## Calculated density and volume per atom for crystals that contain tin

The table below gives the density and volume per atom of 12 crystals that contain tin, calculated with MACE-MPA-0+D3(BJ) in MACE 0.3.16. Unlike the other columns, the mean atomic mass is taken from the formula rather than from the calculations.

| crystal | density (g/cm³) | volume per atom (Å³) | mean atomic mass (u) |
|---|---|---|---|
| Si2GeSnO8 (Immm) | 5.522 | 9.4 | 31.3 |
| Zr2TiSnO8 (I-42m) | 5.892 | 11.2 | 39.8 |
| MgTiCdSnO6 (R3) | 5.654 | 11.7 | 39.9 |
| ZnCdSnO4 (Pmma) | 6.526 | 13.1 | 51.5 |
| ZnSn3O4 (I4mm) | 5.645 | 17.9 | 60.7 |
| Mg6SiGeSn (Imm2) | 3.061 | 22.0 | 40.6 |
| ZrSn4S10 (P-3m1) | 4.452 | 22.0 | 59.1 |
| ZnSnP2 (I-42d) | 4.521 | 22.6 | 61.5 |
| Sn2SeS3 (P3m1) | 4.894 | 23.3 | 68.8 |
| Sn4TeSeS6 (R3m) | 4.988 | 24.2 | 72.8 |
| ZnSnAs2 (I-42d) | 5.482 | 25.3 | 83.5 |
| SnSe2 (R-3m) | 5.918 | 25.9 | 92.2 |

Crystals with a higher mean atomic mass tend, on the whole, to have a larger volume per atom as well. ZnSn3O4 and Mg6SiGeSn illustrate an exception: the mean atomic mass of ZnSn3O4 (60.7 u) is higher than that of Mg6SiGeSn (40.6 u), but the volume per atom of ZnSn3O4 (17.9 Å³) is smaller than that of Mg6SiGeSn (22.0 Å³). A mean volume per atom of 12.7 Å³ is found for the 5 crystals that contain oxygen, and one of 23.6 Å³ for those that do not. The largest volume per atom in the table belongs to SnSe2 (25.9 Å³). The smallest volume per atom belongs to Si2GeSnO8 (9.4 Å³).